### Table of defect formation energy, outward shift of the neighbours, maximum shift of a host atom and density of states near the Fermi level: point defects in crystals that contain silicon

Listed below are 11 point defects in crystals that contain silicon with their defect formation energy, outward shift of the neighbours, maximum shift of a host atom and density of states near the Fermi level. All values were calculated with r2SCAN, using VASP.

| crystal | crystal structure | defect | defect formation energy (eV) | mean outward shift of neighbours (Å) | max. shift of a host atom (Å) | DOS within 0.4 eV of the Fermi level (states/eV per atom) |
|---|---|---|---|---|---|---|
| FePdSi4 | R-3m | Pd-on-Fe antisite, cell of 24 atoms | 0.4 | 0.14 | 0.170 | 0.3 |
| LaNi2Si | R-3m | Si vacancy, cell of 31 atoms | 3.6 | -0.04 | 0.040 | 0.7 |
| HfTiSi4 | F222 | Hf vacancy, cell of 35 atoms | 4.0 | -0.09 | 0.220 | 0.4 |
| Si2GeSn | P3m1 | Sn-on-Ge antisite, cell of 36 atoms | 0.1 | 0.13 | 0.146 | 0.0 |
| Si2GeC | R3m | C-on-Ge antisite, cell of 28 atoms | -1.1 | -0.30 | 0.304 | 0.1 |
| ZrSi2 | Cmcm | Si vacancy (next to 2 Si and 6 Zr), cell of 29 atoms | 1.0 | -0.04 | 0.266 | 0.2 |
| Si5C3 | Cm | C vacancy (site 3 of 3), cell of 31 atoms | 0.7 | -0.22 | 1.452 | 0.1 |
| SrAlSi | P-6m2 | Al-on-Si antisite, cell of 24 atoms | 0.6 | 0.03 | 0.025 | 0.4 |
| ZrTaSi2 | R-3m | Zr vacancy, cell of 27 atoms | 3.6 | -0.16 | 0.172 | 0.5 |
| Mo3Si | Pm-3n | Si vacancy, cell of 31 atoms | 3.6 | -0.03 | 0.028 | 0.5 |
| TaWMo2Si8 | Pmmm | Si vacancy (next to 4 Mo, 5 Si and 1 Ta), cell of 23 atoms | 2.9 | 0.01 | 0.119 | 0.3 |

The Hf vacancy in HfTiSi4 has the highest defect formation energy in the table, at 4.0 eV, and the C-on-Ge antisite in Si2GeC the lowest, at -1.1 eV. A higher defect formation energy tends to go with a higher density of states near the Fermi level, though not in every case. One exception: the Hf vacancy in HfTiSi4 has a higher defect formation energy than the Si vacancy in LaNi2Si, 4.0 eV against 3.6 eV, but a lower density of states near the Fermi level, 0.4 states/eV per atom against 0.7 states/eV per atom. Likewise for the Si vacancy in ZrSi2 and the Al-on-Si antisite in SrAlSi. The defect formation energy of the Si vacancy in ZrSi2 is higher (1.0 eV against 0.6 eV), but its density of states near the Fermi level is lower (0.2 states/eV per atom against 0.4 states/eV per atom). The defects are neutral. Their energies are for atoms exchanged with the pure elements.